**Calculated Young's modulus and maximum zone-centre phonon frequency without LO shift for a set of crystals that contain gallium**

We report Young's modulus and maximum zone-centre phonon frequency without LO shift of 12 crystals that contain gallium, all computed with LDA using CP2K.

```
crystal        structure  Young's modulus (GPa)  max. phonon at Γ, no LO shift (cm⁻¹)
GaN          zinc blende                 278.49                                 552.7
AlGaIn2O6          P-6m2                 227.31                                 739.1
ScGaIn2O6             R3                 197.15                                 636.6
GaP          zinc blende                 139.93                                 367.6
GaAlAs2            P-4m2                 110.52                                 376.4
Al2Ga2SbAs3           Pm                 102.70                                 368.3
AlGaSbAs             R3m                  95.48                                 330.4
Al2Ga2Sb3As          R3m                  88.80                                 338.7
AlGa7Sb8            Pmm2                  85.36                                 329.6
Sc2GaInS6             Cm                  70.33                                 416.3
GaInSe3              R32                  53.90                                 221.1
GaInS2               R3m                  52.29                                 332.9
```

Where the Young's modulus is higher, the maximum zone-centre phonon frequency without LO shift is usually higher too. Counter to this, the maximum zone-centre phonon frequency without LO shift of GaP (367.6 cm⁻¹) is lower than that of Sc2GaInS6 (416.3 cm⁻¹), although GaP has the higher Young's modulus (139.93 GPa against 70.33 GPa).